The table lists the maximum zone-centre phonon frequency without LO shift and volume per atom of 13 crystals of four elements, calculated with PET-MAD-S 1.6+D3(BJ) in UPET.

| crystal | max. phonon at Γ, no LO shift (cm⁻¹) | volume per atom (Å³) |
|---|---|---|
| TiSi4GeN8 (F-43m) | 980.20 | 8.860 |
| InH4NF4 (I4/mcm) | 3438.32 | 10.391 |
| Al3GaIn2N6 (Cm) | 768.33 | 12.018 |
| LuScInN3 (Imm2) | 560.24 | 12.245 |
| Ba2ZrTiO6 (Amm2) | 703.49 | 13.911 |
| Al2Cu2SeS3 (C2) | 435.18 | 18.782 |
| Hf3TiSe4S4 (P3m1) | 330.96 | 22.840 |
| BaAuTeF (P4/nmm) | 218.08 | 23.789 |
| Ga8Te2Se3S3 (P3m1) | 330.95 | 24.557 |
| Sc2In2Sb3F3 (C2) | 410.39 | 24.893 |
| Al2Ag2TeSe3 (C2) | 353.02 | 25.566 |
| Zn2Cd3Te3S2 (R3m) | 314.36 | 27.923 |
| Ca2Mg4Bi3Sb (Cm) | 274.57 | 29.159 |

There is a general tendency for the maximum zone-centre phonon frequency without LO shift to be lower in crystals where the volume per atom is larger. An exception appears with Al2Ag2TeSe3, whose volume per atom of 25.566 Å³ exceeds that of BaAuTeF (23.789 Å³). Its maximum zone-centre phonon frequency without LO shift, 353.02 cm⁻¹, is nevertheless higher than that of BaAuTeF, 218.08 cm⁻¹. The 4 crystals that contain nitrogen have a mean volume per atom of 10.878 Å³, the others one of 23.491 Å³. Of all entries, Ca2Mg4Bi3Sb reaches the largest volume per atom with 29.159 Å³, while TiSi4GeN8 stays at 8.860 Å³, the smallest value listed.